Table of maximum atomic spin moment and maximum gap near the Fermi level for boron-doped crystals

Listed here are the maximum atomic spin moment and maximum gap near the Fermi level of 11 boron-doped crystals, each value calculated with HSE06 in VASP 6.6.1. Before the calculations, the crystal structures had been relaxed with r2SCAN.

```
crystal,crystal structure,defect,max. spin moment of an atom (μB),max. gap near the Fermi level (eV)
AlAgSiO4,I-4,"B-doped, cell of 35 atoms",0.126,3.29
ZnS,wurtzite,"B-doped, cell of 36 atoms",0.073,2.97
Li2SiO3,Cmc2_1,"B-doped, cell of 36 atoms",0.420,4.81
Si5SnN8,Pm,"B-doped, cell of 28 atoms",0.548,2.72
CO2,P3_121,"B-doped, cell of 54 atoms",0.216,7.89
Na2MgC2O6,R-3,"B-doped, cell of 44 atoms",0.295,4.95
Mg2SiO4,P-3m1,"B-doped, cell of 42 atoms",0.287,5.05
CuCSN,R3m,"B-doped, cell of 52 atoms",0.238,2.83
Ge2SiN4,P2_1/m,"B-doped, cell of 28 atoms",0.423,3.61
GeO2,Pbcn,"B-doped, cell of 24 atoms",0.582,1.93
GeSiC2,P-4m2,"B-doped, cell of 32 atoms",0.222,1.44
```

Of the crystals listed, B-doped GeO2 has the largest maximum atomic spin moment (0.582 μB) and B-doped ZnS the smallest maximum atomic spin moment (0.073 μB). Knowing the maximum gap near the Fermi level of a crystal in this table tells little about its maximum atomic spin moment.